**Films with (100) faces that contain sulfur: ionisation energy, band gap and mean nearest-neighbour distance**

The table below lists the ionisation energy, band gap and mean nearest-neighbour distance of 12 films with (100) faces that contain sulfur, calculated with PBEsol in VASP.

\begin{tabular}{lrrrrr}
\hline
crystal & crystal structure & film & ionisation energy (eV) & band gap (eV) & mean nearest-neighbour distance (Å) \\
\hline
Bi2SO2(100) & I4/mmm & 3.8 Å & 5.02 & 1.6 & 2.251 \\
Li2GePbS4(100) & I-42m & 16.2 Å & 6.19 & 1.9 & 2.367 \\
CuSbS2(100) & Pnma & 6.0 Å & 5.02 & 0.3 & 2.347 \\
K2S3(100) & Cmc2\_1 & 10.7 Å & 4.75 & 1.4 & 2.493 \\
RbKS3(100) & Cmc2\_1 & 14.7 Å & 4.64 & 1.3 & 2.515 \\
Ag2S(100) & Cmcm & 4.6 Å & 5.60 & 2.1 & 2.355 \\
CuAsS(100) & Pnma & 11.3 Å & 4.36 & 0.1 & 2.239 \\
CdHg4S5(100) & Imm2 & 4.2 Å & 5.59 & 1.4 & 2.457 \\
RbAuS(100) & – & 10 Å, Au at the surface & 4.14 & 1.8 & 2.633 \\
Si5S2O8(100) & – & 10 Å, S at the surface & 4.39 & 0.6 & 1.811 \\
MgZn2S3(100) & I-4m2 & 5.8 Å & 5.97 & 2.5 & 2.303 \\
MgHg4S5(100) & I-4m2 & 8.3 Å & 5.68 & 0.9 & 2.459 \\
\hline
\end{tabular}

The smallest mean nearest-neighbour distance belongs to Si5S2O8(100), at 1.811 Å. The largest belongs to RbAuS(100), at 2.633 Å. I don't see a clear connection between the band gap and the mean nearest-neighbour distance in these results.